Using UPET, the density and mean nearest-neighbour distance of the 16 crystals that contain vanadium collected in this table were computed with PET-OMAD-S. The mean atomic mass is not a calculated result but follows directly from the chemical formula.

| crystal | structure | density (g/cm³) | mean nearest-neighbour distance (Å) | mean atomic mass (u) |
|---|---|---|---|---|
| VW4 | Fmmm | 17.2 | 2.66 | 157 |
| TaVSe5 | I4mm | 4.1 | 2.33 | 90 |
| HfV3 | Cmmm | 9.2 | 2.50 | 83 |
| ZrTaV4 | Cm | 8.6 | 2.63 | 79 |
| VW2N3 | R32 | 13.3 | 2.13 | 77 |
| TaV2RuCN3 | P3m1 | 9.7 | 2.08 | 55 |
| BiVO4 | P4/nbm | 7.2 | 1.85 | 54 |
| ZrVN | P4/nmm | 6.9 | 2.08 | 52 |
| Ti2TaNbV2N6 | C2 | 8.1 | 2.07 | 46 |
| Ti2NbVSi8 | C222 | 4.7 | 2.50 | 39 |
| V2N | P-31m | 6.3 | 1.97 | 39 |
| Li2TaVO6 | P4/m | 5.5 | 1.97 | 34 |
| VN | zinc blende | 5.1 | 1.90 | 32 |
| V2Zn2O7 | C2/m | 4.3 | 1.77 | 31 |
| VSiC2 | P6_3mc | 3.9 | 1.90 | 26 |
| VAlO4 | I-4m2 | 3.9 | 1.86 | 24 |

Moving to entries with a larger mean nearest-neighbour distance, one usually finds that the mean atomic mass is higher as well. This does not hold for Li2TaVO6 compared with BiVO4. With a larger mean nearest-neighbour distance, 1.97 Å versus 1.85 Å, Li2TaVO6 nonetheless has a lower mean atomic mass, 34 u versus 54 u. Of all entries, V2Zn2O7 has the smallest mean nearest-neighbour distance at 1.77 Å, whereas VW4 reaches 2.66 Å, the largest mean nearest-neighbour distance listed.